## Density of states near the Fermi level and work function computed for films that contain gold

Listed below are 21 films that contain gold together with their density of states near the Fermi level and work function. All values were obtained from LDA calculations performed in SIESTA. Before the present calculations, each structure was relaxed with PBEsol.

| crystal | crystal structure | film | DOS within 0.2 eV of the Fermi level (states/eV per atom) | work function (eV) |
|---|---|---|---|---|
| CuAuTe(010) | Cmcm | 13.3 Å | 0.24 | 4.39 |
| AgAu5(110) | – | 8 Å, Au at the surface | 0.30 | 5.10 |
| CuAu2(001) | C2/c | 11.4 Å | 0.30 | 5.51 |
| GaAu(001) | – | 13 Å, Ga at the surface | 0.34 | 4.44 |
| Ag3Au11Pd4(110) | – | 8 Å, Pd at the surface | 0.35 | 5.14 |
| AuGe2SbTe5(11-20) | P3m1 | 6.4 Å | 0.36 | 4.70 |
| LiAgAu(0001) | – | 14 Å, Li at the surface | 0.36 | 3.06 |
| MnAu4(110) | I4/m | 9.1 Å | 0.40 | 4.97 |
| Mn2Au5(100) | C2/m | 13.5 Å | 0.42 | 4.88 |
| In2NiCu2Au(11-20) | P3m1 | 4.4 Å | 0.42 | 4.59 |
| In4AuPdSb4(010) | C222 | 17.7 Å | 0.44 | 4.29 |
| AgAuPd(0001) | – | 14 Å, Pd at the surface | 0.46 | 5.59 |
| AuSn2(100) | Pbca | 6.9 Å | 0.46 | 4.26 |
| YCuAuSi2(100) | – | 8 Å, Au at the surface | 0.46 | 4.45 |
| AgAuPd2Sn2(10-10) | P-3m1 | 4.0 Å | 0.48 | 4.55 |
| AuRhPb4(100) | I422 | 13.9 Å | 0.51 | 3.87 |
| CuAuSn2(001) | Pnnm | 4.3 Å | 0.56 | 4.56 |
| InNi2AuBi(11-20) | P3m1 | 6.5 Å | 0.59 | 4.59 |
| MnZn2Au(110) | P4/mmm | 3.9 Å | 0.65 | 4.57 |
| AgAuPt2(010) | C2/m | 5.6 Å | 0.83 | 5.28 |
| NiAgAu(0001) | – | 14 Å, Ni at the surface | 1.31 | 4.69 |

These data do not suggest a clear dependence of the density of states near the Fermi level on the work function. AuGe2SbTe5(11-20) and NiAgAu(0001) differ little in the work function, at 4.70 eV and 4.69 eV, but their density of states near the Fermi level, 0.36 states/eV per atom and 1.31 states/eV per atom, is distinctly different. Averaged over the 3 crystals that contain nickel, the density of states near the Fermi level is 0.77 states/eV per atom, while the remaining crystals average 0.44 states/eV per atom.